The table below lists the density of states near the Fermi level and defect formation energy of 8 point defects in crystals that contain zirconium, calculated with PBE in VASP.

| crystal | crystal structure | defect | DOS within 0.4 eV of the Fermi level (states/eV per atom) | defect formation energy (eV) |
|---|---|---|---|---|
| Zr3Au | Pm-3n | Zr vacancy, cell of 31 atoms | 1.09 | 2.208 |
| ZrHfMo4 | F-43m | Zr-on-Hf antisite, cell of 24 atoms | 0.62 | 0.091 |
| ZrHfTi2N4 | R-3m | Hf vacancy, cell of 31 atoms | 0.37 | 2.731 |
| ZrSnTe4 | – | Te vacancy (next to 1 Sn and 2 Zr), sheet, cell of 35 atoms | 0.35 | 0.366 |
| Zr2CS | P6_3/mmc | C vacancy, cell of 31 atoms | 0.34 | 3.060 |
| ZrTa2C3 | P-3m1 | Ta-on-Zr antisite, cell of 24 atoms | 0.32 | 0.800 |
| Zr3CN2 | P-3m1 | N-on-C antisite, cell of 24 atoms | 0.30 | -1.594 |
| Zr5C2N3 | R-3m | Zr vacancy (site 3 of 3), cell of 39 atoms | 0.22 | 3.527 |

The highest density of states near the Fermi level in the table belongs to the Zr vacancy in Zr3Au (1.09 states/eV per atom), and the lowest to the Zr vacancy in Zr5C2N3 (0.22 states/eV per atom). In this set of crystals, the defect formation energy and the density of states near the Fermi level do not appear to be related in any clear way. A mean density of states near the Fermi level of 0.29 states/eV per atom is found for the 4 crystals that contain carbon, compared with 0.61 states/eV per atom for the remainder. For the defects, which are neutral, the energies are referenced to the pure elements as the source and sink of atoms.